Crystals of space group R3 that contain silicon and their volume per atom, bulk modulus and elastic constant C13

The calculations cover 12 crystals of space group R3 that contain silicon. They were run with PET-OMat-S in UPET. The table collects the resulting volume per atom, bulk modulus and elastic constant C13.

| crystal | volume per atom (Å³) | bulk modulus (GPa) | C13 (GPa) |
|---|---|---|---|
| Ir4Si3Ge | 14.0 | 227 | 172.8 |
| Co3PtSi4 | 11.8 | 207 | 147.5 |
| Co3PdSi4 | 11.7 | 199 | 139.8 |
| Co3MoSi3Ge | 12.5 | 171 | 124.4 |
| Si3Sn3N8 | 12.5 | 171 | 113.1 |
| Si3Ge3N8 | 10.7 | 217 | 108.5 |
| Fe8Si6GeSn | 11.9 | 179 | 104.7 |
| Ru4SiGe3 | 14.3 | 172 | 102.1 |
| Si3Pb3N8 | 13.2 | 132 | 100.1 |
| Ru4SiSn3 | 16.6 | 150 | 96.2 |
| Si11Sn | 21.5 | 80 | 32.0 |
| Si11Ge | 20.6 | 85 | 31.9 |

Crystals with a higher elastic constant C13 mostly have a higher bulk modulus as well. This is a tendency, not a strict rule. Co3MoSi3Ge and Fe8Si6GeSn do not fit the tendency. Co3MoSi3Ge has a higher elastic constant C13 (124.4 GPa, against 104.7 GPa for Fe8Si6GeSn). Its bulk modulus is lower all the same (171 GPa, against 179 GPa). We see the same break with Co3PdSi4 and Si3Ge3N8. For Co3PdSi4, the elastic constant C13 is 139.8 GPa. For Si3Ge3N8, it is 108.5 GPa. So Co3PdSi4 has the higher elastic constant C13 of the two. Still, its bulk modulus is lower: 199 GPa for Co3PdSi4 and 217 GPa for Si3Ge3N8.